Electron affinity, minimum direct gap and ionisation energy for films with (100) faces

Below are electron affinity, minimum direct gap and ionisation energy of 10 films with (100) faces. All values were calculated with PBE in GPAW. The structures used here are r2SCAN relaxations.

```
crystal        crystal structure             film  electron affinity (eV)  minimum direct gap (eV)  ionisation energy (eV)
SnO2(100)                   Pbcn            4.7 Å                   6.280                     1.43                    7.68
CdHgS2(100)               Pca2_1           10.8 Å                   4.628                     1.16                    5.79
SrBiIO2(100)                Cmcm           11.7 Å                   4.347                     1.47                    5.82
HfSnO4(100)                 C2/m            5.3 Å                   4.221                     1.82                    5.83
Al2GaAs3(100)               Imm2           12.1 Å                   4.009                     1.37                    5.07
AlGa2N3(100)                Imm2            4.7 Å                   3.974                     1.52                    5.35
Si2Ge(100)                  Imm2  7.8 Å, H-capped                   3.251                     1.28                    4.54
ScTaO4(100)                I-4m2            3.9 Å                   3.241                     4.50                    7.30
HfO2(100)               P4_2/nmc            3.5 Å                   2.372                     3.92                    6.24
RbO(100)                    Immm           12.5 Å                   1.038                     0.91                    1.94
```

The ionisation energy and the minimum direct gap tend to rise together: a higher ionisation energy mostly comes with a larger minimum direct gap. An exception: SnO2(100) has a higher ionisation energy than HfSnO4(100) (7.68 eV against 5.83 eV), while its minimum direct gap is smaller (1.43 eV against 1.82 eV). CdHgS2(100) is also an exception. Its ionisation energy is higher than that of Al2GaAs3(100) (5.79 eV against 5.07 eV), yet its minimum direct gap is smaller (1.16 eV against 1.37 eV). The minimum direct gap is largest for ScTaO4(100), at 4.50 eV, and smallest for RbO(100), at 0.91 eV.